## Crystals of space group Fmmm that contain selenium: formation energy, lattice parameter a and lattice parameter b

The table below covers 6 crystals of space group Fmmm that contain selenium. The formation energy, lattice parameter a and lattice parameter b in it were calculated with r2SCAN, using GPAW 26.7.0.

| crystal | formation energy (eV/atom) | a (Å) | b (Å) |
|---|---|---|---|
| Cs2Pd2PtSe4 | -0.8617 | 6.528 | 11.358 |
| Cs2Pd3Se4 | -0.8644 | 6.558 | 11.170 |
| GaInTeSe | -0.4623 | 6.569 | 11.727 |
| Cs2Pt3Se4 | -0.8456 | 6.672 | 11.414 |
| Cs2PdPt2Se4 | -0.8557 | 6.717 | 11.175 |
| In2TeSe | -0.4583 | 7.029 | 11.831 |

For lattice parameter a, the two ends are In2TeSe at 7.029 Å and Cs2Pd2PtSe4 at 6.528 Å. There's a tendency here. Where the formation energy is higher, the lattice parameter a is usually larger as well. If you compare GaInTeSe with Cs2PdPt2Se4, it goes against the trend. GaInTeSe has the higher formation energy (-0.4623 eV/atom against -0.8557 eV/atom), and still its lattice parameter a (6.569 Å) is smaller than that of Cs2PdPt2Se4 (6.717 Å).